Crystals with the fluorite structure: minimum direct gaps

We calculated the minimum direct gaps of 9 crystals with the fluorite structure with PBEsol, using FLEUR. The table shows the results. The crystal structures had been relaxed with r2SCAN before these calculations. The mean atomic mass was not calculated with the method above. It follows from the chemical formula.

| crystal | mean atomic mass (u) | minimum direct gap (eV) |
|---|---|---|
| HgF2 | 79.5 | 0.8 |
| SnO2 | 50.2 | 1.6 |
| CeO2 | 57.4 | 2.0 |
| SrI2 | 113.8 | 3.1 |
| CdF2 | 50.1 | 3.4 |
| HfO2 | 70.2 | 3.7 |
| ZrO2 | 41.1 | 3.7 |
| CaCl2 | 37.0 | 4.7 |
| CaF2 | 26.0 | 7.4 |

Among these crystals, the minimum direct gap is largest for CaF2 (7.4 eV) and smallest for HgF2 (0.8 eV). Crystals with a higher mean atomic mass mostly have a smaller minimum direct gap. Compared with SnO2, SrI2 has a higher mean atomic mass (113.8 u against 50.2 u) but a larger minimum direct gap (3.1 eV against 1.6 eV), which runs against the trend.